# Maximum gap near the Fermi level, substitution energy, distance to the site's neighbours and change in volume per atom of indium-doped crystals

Here is a table of 11 indium-doped crystals with their maximum gap near the Fermi level, substitution energy, distance to the site's neighbours and change in volume per atom, all calculated with r2SCAN in the unnamed code.

```
crystal,crystal structure,defect,max. gap near the Fermi level (eV),substitution energy (eV),mean distance to neighbours (Å),change in volume (%)
MgSnAsP,I2_12_12_1,"In-doped, cell of 40 atoms",1.17,1.6,2.623,1.1
GaAs,wurtzite,"In-doped, cell of 36 atoms",0.86,0.3,2.596,1.3
Y2CdS4,spinel,"In-doped, cell of 28 atoms",1.25,0.7,2.583,0.3
BeAg2SiS4,I-4,"In-doped, cell of 40 atoms",2.52,1.3,2.444,2.1
Cu2O,Pn-3m,"In-doped, cell of 48 atoms",0.79,0.2,2.344,2.5
BiVO4,I4_1/a,"In-doped, cell of 24 atoms",2.24,-0.5,2.338,-3.6
MgZnO2,P4/mmm,"In-doped, cell of 32 atoms",1.93,4.9,2.197,4.2
ScZnAlO4,R3m,"In-doped, −3% biaxial strain in the (0001) plane, cell of 28 atoms",3.01,2.3,2.107,2.4
Zn2SiSnO6,R3,"In-doped, cell of 40 atoms",2.75,1.8,2.102,3.0
CuBC4N4,P-43m,"In-doped, cell of 40 atoms",2.49,4.7,2.071,2.7
Si3Ge3N8,Imm2,"In-doped, cell of 28 atoms",2.81,2.9,2.036,3.7
```

Looking at the substitution energy, the range runs from -0.5 eV for In-doped BiVO4 up to 4.9 eV for In-doped MgZnO2. On the whole, the change in volume per atom rises along with the substitution energy: where the substitution energy is higher, the change in volume per atom is usually larger too. The trend does not hold everywhere. In-doped MgSnAsP has a higher substitution energy than In-doped Cu2O (1.6 eV vs. 0.2 eV), and still its change in volume per atom (1.1 %) is smaller than that of In-doped Cu2O (2.5 %). Splitting the table helps here: the 3 crystals that contain zinc average 3.0 eV in substitution energy, the others 1.4 eV.

The defects are neutral, and their energies are for atoms exchanged with the pure elements.